**Results for crystals of space group Pmm2: density of states near the Fermi level, formation energy, volume per atom and Fermi velocity**

We calculated the density of states near the Fermi level, formation energy, volume per atom and Fermi velocity of 8 crystals of space group Pmm2 with PBEsol, using GPAW 26.7.0. The results are collected in the table.

```
crystal  DOS within 0.2 eV of the Fermi level (states/eV per atom)  formation energy (eV/atom)  volume per atom (Å³)  mean Fermi velocity (×10⁵ m/s)
InAgAu2                                                       0.26                      -0.148                  18.1                           11.49
ZnIn2Pd                                                       0.30                      -0.191                  18.3                            8.62
Al2CuAg                                                       0.24                      -0.081                  14.8                            8.40
GeSiC2                                                        0.26                       0.629                  11.6                            7.63
NbWSiC                                                        0.44                      -0.112                  13.4                            4.04
CuPtW2                                                        0.52                       0.036                  14.4                            4.04
NiRu3                                                         1.00                       0.089                  12.7                            3.56
CdCuSeS                                                       0.68                      -0.314                  22.0                            3.31
```

The volume per atom and the formation energy mostly moved in opposite directions: where the volume per atom was larger, the formation energy was usually lower. The trend did not hold for Al2CuAg and NbWSiC: Al2CuAg had the larger volume per atom (14.8 Å³, against 13.4 Å³ for NbWSiC), but its formation energy, -0.081 eV/atom, was higher than that of NbWSiC, -0.112 eV/atom. The formation energy was highest for GeSiC2 (0.629 eV/atom) and lowest for CdCuSeS (-0.314 eV/atom).